UPET 0.3.1 was used with PET-OMat-S to calculate elastic constant C44 and bulk modulus. The calculations cover 7 crystals of space group R-3m. The table below gives the results.

| crystal | C44 (GPa) | bulk modulus (GPa) |
|---|---|---|
| NiPtSi4 | 19.22 | 136.37 |
| Hg2SeS | 21.60 | 59.28 |
| ZnGeN2 | 23.36 | 193.05 |
| Mg4SnSe3S2 | 39.17 | 61.70 |
| Ta4Fe2IrOs | 46.69 | 230.54 |
| MgCoO2 | 95.54 | 144.84 |
| Zr2Nb2MoC5 | 183.79 | 259.50 |

In this table, a higher elastic constant C44 tends to go with a higher bulk modulus. The tendency has exceptions. Hg2SeS and NiPtSi4 are an example of an exception. Although the elastic constant C44 of Hg2SeS is higher, at 21.60 GPa against 19.22 GPa, its bulk modulus is lower, at 59.28 GPa against 136.37 GPa. The highest elastic constant C44 in the table is that of Zr2Nb2MoC5, 183.79 GPa. The lowest is that of NiPtSi4, 19.22 GPa.